For 15 crystals of two elements, the table shows the band gaps. These were obtained from r2SCAN calculations in VASP 6.6.1. The structures used here come from an earlier relaxation with r2SCAN+rVV10. The mean atomic mass is not a result of the calculations. It follows from the formula.

```
crystal	structure	mean atomic mass (u)	band gap (eV)
SiGe3	Imm2	61.49	0.335
PtO2	CdI2 type	75.69	1.574
Ge3Sn	Imm2	84.15	0.000
PtS2	CdI2 type	86.40	0.781
SiTe2	CdI2 type	94.43	0.000
SnSe	Cmcm	98.84	0.303
SnSe	Pnma	98.84	0.904
Nb4Te3	R-3m	107.77	0.000
PtSe2	CdI2 type	117.67	0.000
In4Te3	R-3m	120.30	0.000
Tl2O	R-3m	141.59	0.819
PtTe2	CdI2 type	150.09	0.000
PtTe	R-3m	161.34	0.000
TlI	rock salt	165.64	2.354
TlI	zinc blende	165.64	2.878
```

The data give no clear trend between the mean atomic mass and the band gap. The 3 crystals that contain thallium have a mean band gap of 2.017 eV. For the others, the mean is 0.325 eV.